Using SIESTA with PBE+SOC, we computed the densities of states near the Fermi level of 8 crystals that contain copper. The table summarizes the results. Geometries were relaxed with PBE before the runs reported here. Mean atomic masses come from the chemical formulas, not from the calculations.

\begin{tabular}{lrrr}
\hline
crystal & structure & DOS within 0.2 eV of the Fermi level (states/eV per atom) & mean atomic mass (u) \\
\hline
CuAg2Bi & Pmm2 & 0.34 & 122.07 \\
CuPdSn8 & C222 & 0.41 & 111.96 \\
CuAg2Sb & Pmm2 & 0.25 & 100.26 \\
CuAg2Sn & Pmm2 & 0.27 & 99.50 \\
InCuAg2 & Pmm2 & 0.34 & 98.53 \\
Ba3Cu2As4 & C2/m & 0.55 & 93.20 \\
InCu6Bi & Pmm2 & 0.29 & 88.13 \\
AlCuAg2 & Pmm2 & 0.32 & 76.57 \\
\hline
\end{tabular}

Of all entries, Ba3Cu2As4 has the highest density of states near the Fermi level, at 0.55 states/eV per atom, and CuAg2Sb the lowest, at 0.25 states/eV per atom. Comparing density of states near the Fermi level with mean atomic mass across the table reveals no clear pattern. Averaged over the 5 entries that contain silver, the density of states near the Fermi level is 0.30 states/eV per atom. For the rest it is 0.42 states/eV per atom.